Distance to the site's neighbours, substitution energy and change in volume per atom of ruthenium-doped crystals

Below are the distance to the site's neighbours, substitution energy and change in volume per atom of 12 ruthenium-doped crystals. Each value was computed with PET-OMat-S in UPET 0.3.1.

```
crystal     crystal structure                      defect  mean distance to neighbours (Å)  substitution energy (eV)  change in volume (%)
Al5FeCu4               P4/mmm  Ru-doped, cell of 40 atoms                             2.53                      -0.7                 0.795
Rh                        fcc  Ru-doped, cell of 27 atoms                             2.69                       0.0                -0.089
ZrCo2Si2               I4/mmm  Ru-doped, cell of 25 atoms                             2.31                       0.2                 1.690
CrIr3              Cu3Au type  Ru-doped, cell of 32 atoms                             2.69                       0.3                -0.106
Fe6Si                    R-3m  Ru-doped, cell of 28 atoms                             2.50                       0.7                 1.265
CoSi2                fluorite  Ru-doped, cell of 24 atoms                             2.43                       0.8                 3.675
CuSbS2                   Pnma  Ru-doped, cell of 32 atoms                             2.34                       1.7                -0.758
Cu2ZnSnSe4                I-4  Ru-doped, cell of 32 atoms                             2.40                       1.8                -2.267
In4Sb3As                 P3m1  Ru-doped, cell of 32 atoms                             2.53                       1.9                -1.763
GaP                  wurtzite  Ru-doped, cell of 36 atoms                             2.30                       2.0                -0.480
ZrTi2CrN4                  Cm  Ru-doped, cell of 32 atoms                             2.17                       4.4                -0.111
MgTiTa2O8                  P2  Ru-doped, cell of 24 atoms                             1.97                       7.3                -1.028
```

With some exceptions, the crystals with larger distances to the site's neighbours are those with lower substitution energies. Ru-doped In4Sb3As and Ru-doped ZrCo2Si2 run against this tendency. Although the distance to the site's neighbours of Ru-doped In4Sb3As is larger, 2.53 Å as against 2.31 Å, its substitution energy (1.9 eV) is higher than that of Ru-doped ZrCo2Si2 (0.2 eV).